# Computed change in volume per atom and distance to the site's neighbours of tin-doped crystals that contain phosphorus

The table lists change in volume per atom and distance to the site's neighbours for 11 tin-doped crystals that contain phosphorus. I calculated every value with HSE06, running the unnamed code.

```
crystal     crystal structure                      defect  change in volume (%)  mean distance to neighbours (Å)
MoP                   WC type  Sn-doped, cell of 36 atoms                 2.321                           2.5912
AlP                 NiAs type  Sn-doped, cell of 72 atoms                 0.947                           2.6133
BP                   wurtzite  Sn-doped, cell of 72 atoms                 2.549                           2.3313
CuPN2                   I-42d  Sn-doped, cell of 40 atoms                 3.607                           1.9927
Na3InP2O8                C2/m  Sn-doped, cell of 56 atoms                 3.193                           1.9267
Ti2SbP               P6_3/mmc  Sn-doped, cell of 32 atoms                 0.109                           2.8258
Sr2ZnBiP               P2_1/m  Sn-doped, cell of 30 atoms                -0.167                           2.6623
Sc2BiP               P6_3/mmc  Sn-doped, cell of 32 atoms                -0.797                           3.0019
Al4Ga2P3N3               P3m1  Sn-doped, cell of 48 atoms                 1.141                           2.4215
Zn2PN3                 Cmc2_1  Sn-doped, cell of 36 atoms                 4.191                           2.0011
Na2Ge3P3                 C2/m  Sn-doped, cell of 48 atoms                 0.873                           2.7181
```

Where the change in volume per atom is larger, the distance to the site's neighbours tends to be smaller. Sn-doped Zn2PN3 and Sn-doped Na3InP2O8 go the other way. The change in volume per atom is 4.191 % for Sn-doped Zn2PN3 and 3.193 % for Sn-doped Na3InP2O8, so larger for Sn-doped Zn2PN3, but the distance to the site's neighbours of Sn-doped Zn2PN3 is larger, 2.0011 Å against 1.9267 Å.

The largest change in volume per atom belongs to Sn-doped Zn2PN3 (4.191 %), while Sn-doped Sc2BiP has the smallest (-0.797 %). A mean change in volume per atom of 2.980 % holds for the 3 crystals that contain nitrogen, compared with 1.129 % for the others.